# Mean nearest-neighbour distance, density and formation energy of crystals that contain titanium

Below are the mean nearest-neighbour distance, density and formation energy of 11 crystals that contain titanium. All values were calculated with PBE, using Quantum ESPRESSO.

\begin{tabular}{lrrrr}
\hline
crystal & structure & mean nearest-neighbour distance (Å) & density (g/cm³) & formation energy (eV/atom) \\
\hline
Sc4ZrTi2O12 & R-3 & 2.0120 & 4.26 & -3.312 \\
HfTi4N5 & Immm & 2.1319 & 7.25 & -1.720 \\
SrTiBePb2 & P4/nmm & 2.8564 & 7.51 & -0.004 \\
Ba4Ti5PbO15 & P4/mmm & 2.1656 & 6.37 & -2.926 \\
ZrTi2C3 & Immm & 2.1967 & 5.52 & -0.846 \\
Hf4Ti2C3N3 & Pm & 2.2125 & 10.70 & -1.367 \\
TiTa2CN2 & Cm & 2.0884 & 10.89 & -0.919 \\
TiTaMo10 & I4/mmm & 2.7340 & 10.29 & -0.093 \\
TiAl2 & P-3m1 & 2.8393 & 3.37 & -0.154 \\
BaTiO3 & R3m & 2.0545 & 5.75 & -3.101 \\
Ti3Ag & Cu3Au type & 2.8965 & 6.08 & 0.090 \\
\hline
\end{tabular}

A higher formation energy generally goes with a larger mean nearest-neighbour distance. Compare TiTa2CN2 with Ba4Ti5PbO15: the formation energy is -0.919 eV/atom and -2.926 eV/atom, so TiTa2CN2 has the higher formation energy. The mean nearest-neighbour distance of TiTa2CN2 (2.0884 Å) is nevertheless smaller than that of Ba4Ti5PbO15 (2.1656 Å).